This entry collects formation energy, maximum atomic spin moment and mean nearest-neighbour distance of 7 crystals of three elements, each obtained with LDA in VASP.

```
crystal          structure  formation energy (eV/atom)  max. spin moment of an atom (μB)  mean nearest-neighbour distance (Å)
GdYO3                 P3m1                     −3.9146                             6.773                                2.261
Mg3FeTe4             P-4m2                     −0.4947                             2.689                                2.670
CoAu6Si             P4/mmm                      0.1966                             1.426                                2.773
MnZn2Ni             P4/mmm                     −0.0352                             2.391                                2.477
RbMnF3    cubic perovskite                     −2.6329                             4.401                                2.232
CaMnO3                Pnma                     −2.6641                             2.540                                1.955
TiFeO3                 R3c                     −2.5060                             3.480                                1.908
```

The formation energy of CoAu6Si, 0.1966 eV/atom, is the highest formation energy listed, while that of GdYO3, −3.9146 eV/atom, is the lowest formation energy. Crystals with a larger maximum atomic spin moment mostly have a lower formation energy, though not without exception. The tendency does not hold for TiFeO3 and CaMnO3. With a larger maximum atomic spin moment (3.480 μB against 2.540 μB), TiFeO3 still has a higher formation energy (−2.5060 eV/atom against −2.6641 eV/atom). Averaged over the 3 crystals that contain oxygen, the formation energy is −3.0282 eV/atom, compared with −0.7415 eV/atom for the rest.